# Mean nearest-neighbour distance and density of states near the Fermi level in single layers that contain sulfur

Here we compare mean nearest-neighbour distance and density of states near the Fermi level for 7 single layers that contain sulfur. The values come from calculations with r2SCAN+SOC, run in the unnamed code.

| crystal | mean nearest-neighbour distance (Å) | DOS within 0.2 eV of the Fermi level (states/eV per atom) |
|---|---|---|
| MgSiS3 | 2.357 | 0.31 |
| NbSnS4 | 2.510 | 0.39 |
| TaS2 | 2.470 | 0.53 |
| NbSeS | 2.520 | 0.91 |
| ReSeS | 2.425 | 0.29 |
| TaSeS | 2.513 | 0.70 |
| WSn3SeS7 | 2.486 | 0.33 |

Compare the two ends. NbSeS shows the highest density of states near the Fermi level, 0.91 states/eV per atom. ReSeS shows the lowest density of states near the Fermi level, 0.29 states/eV per atom. Mean nearest-neighbour distance and density of states near the Fermi level tend to move together. Where the mean nearest-neighbour distance is larger, the density of states near the Fermi level is mostly higher.

Not every crystal fits. NbSnS4 has a larger mean nearest-neighbour distance than TaS2 (2.510 Å against 2.470 Å), but a lower density of states near the Fermi level (0.39 states/eV per atom against 0.53 states/eV per atom). NbSnS4 and TaSeS have nearly the same mean nearest-neighbour distance, 2.510 Å and 2.513 Å. Their density of states near the Fermi level differs clearly: 0.39 states/eV per atom against 0.70 states/eV per atom.